Computed volume per atom, density and formation energy across crystals of space group Cmcm

Below are the volume per atom, density and formation energy for 16 crystals of space group Cmcm, calculated with PBEsol as implemented in GPAW.

```
crystal,volume per atom (Å³),density (g/cm³),formation energy (eV/atom)
BaSn,38.197,5.6,-0.7478
Sr4BiSb,37.071,5.1,-0.8370
VBiSe4,28.350,5.6,-0.2818
CuAgS,17.750,6.3,-0.1011
AlAs,18.102,4.7,-0.2331
MgZr2O5,13.304,4.5,-3.3054
SnS,22.933,5.5,-0.4977
MgZn2,16.284,5.3,-0.0482
MnAl6,15.078,3.4,-0.1790
AgAuTe,24.631,9.7,0.0645
Na2LiTe3,29.100,4.1,-0.6732
V3AsP2,13.590,5.9,-0.7697
K2AuP,27.338,4.6,-0.4759
Li4GeO4,9.905,3.1,-1.9945
HfTa2C3,11.354,14.0,-0.7927
Na2PdAs2,22.222,4.5,-0.4103
```

Sorting by formation energy tells little about the volume per atom here, as the two do not appear to be related. The volume per atom is largest for BaSn, at 38.197 Å³, and smallest for Li4GeO4, at 9.905 Å³.